### Films that contain strontium: ionisation energy, electron affinity and band gap

The table below gives the ionisation energy, electron affinity and band gap of 10 films that contain strontium. I calculated all values with HSEsol in VASP. I took the structures from an earlier relaxation with PBEsol.

| crystal | crystal structure | film | ionisation energy (eV) | electron affinity (eV) | band gap (eV) |
|---|---|---|---|---|---|
| SrF2(111) | fluorite | 10.0 Å | 9.4 | 1.09 | 8.3 |
| Sr2TiO4(001) | I4/mmm | 12.5 Å | 5.1 | 1.62 | 3.5 |
| SrS(001) | – | 15 Å, Sr at the surface | 5.3 | 1.94 | 3.3 |
| SrCdF4(11-20) | R-3m | 7.9 Å | 8.2 | 2.14 | 6.0 |
| SrTe(110) | rock salt | 4.7 Å | 5.2 | 2.16 | 3.0 |
| Sr2Zn2BiAsF2(100) | – | 8 Å, Bi at the surface | 3.1 | 2.45 | 0.7 |
| SrCd2As2(0001) | P-3m1 | 7.3 Å | 4.6 | 3.55 | 1.0 |
| SrInP(001) | – | 9 Å, In at the surface | 5.0 | 4.46 | 0.6 |
| Sr3Cd2S5(001) | – | 15 Å, Cd at the surface | 6.5 | 5.34 | 1.2 |
| Sr3Zn2S5(001) | – | 15 Å, Zn at the surface | 7.0 | 5.98 | 1.0 |

A higher ionisation energy usually goes together with a larger band gap in this table. The tendency does not hold for Sr3Zn2S5(001) and Sr2TiO4(001). The ionisation energy is 7.0 eV for Sr3Zn2S5(001) and 5.1 eV for Sr2TiO4(001), so it is higher for Sr3Zn2S5(001), whereas the band gap of Sr3Zn2S5(001) (1.0 eV) is smaller than that of Sr2TiO4(001) (3.5 eV). Of the crystals in the table, SrF2(111) has the highest ionisation energy (9.4 eV) and Sr2Zn2BiAsF2(100) the lowest (3.1 eV).